## Computed ionisation energy, band gap and electron affinity of selected films that contain tin

For this report I calculated the ionisation energy, band gap and electron affinity of 9 films that contain tin, using PBE in PySCF, and the results are gathered in the table below. The crystal structures had already been relaxed with PBEsol before these calculations were done.

```
crystal	crystal structure	film	ionisation energy (eV)	band gap (eV)	electron affinity (eV)
SnPbTeS(11-20)	R3m	4.3 Å	4.501	1.2	3.34
Sn2TeS(11-20)	R-3m	4.3 Å	4.742	1.1	3.63
SnPbSe2(11-20)	R-3m	8.5 Å	4.511	0.8	3.69
Ge2SnTe3(010)	Cm	8.5 Å	4.557	0.5	4.03
GeSnPCl(11-20)	R3m	7.8 Å	4.561	0.5	4.11
GeSnTeSe(11-20)	R3m	6.3 Å	4.460	0.3	4.11
SnGeSiC(11-20)	R3m	3.7 Å	5.031	0.8	4.21
Cs2SnI6(111)	Fm-3m	6.7 Å	5.695	0.5	5.17
SnS2(110)	I-42d	6.1 Å	6.561	1.0	5.55
```

Crystals whose ionisation energy is higher mostly turn out to have a larger electron affinity as well. One exception concerns Sn2TeS(11-20) and GeSnTeSe(11-20). The ionisation energy is higher for Sn2TeS(11-20) (4.742 eV) than for GeSnTeSe(11-20) (4.460 eV), while the electron affinity of Sn2TeS(11-20), at 3.63 eV, is smaller than that of GeSnTeSe(11-20), at 4.11 eV.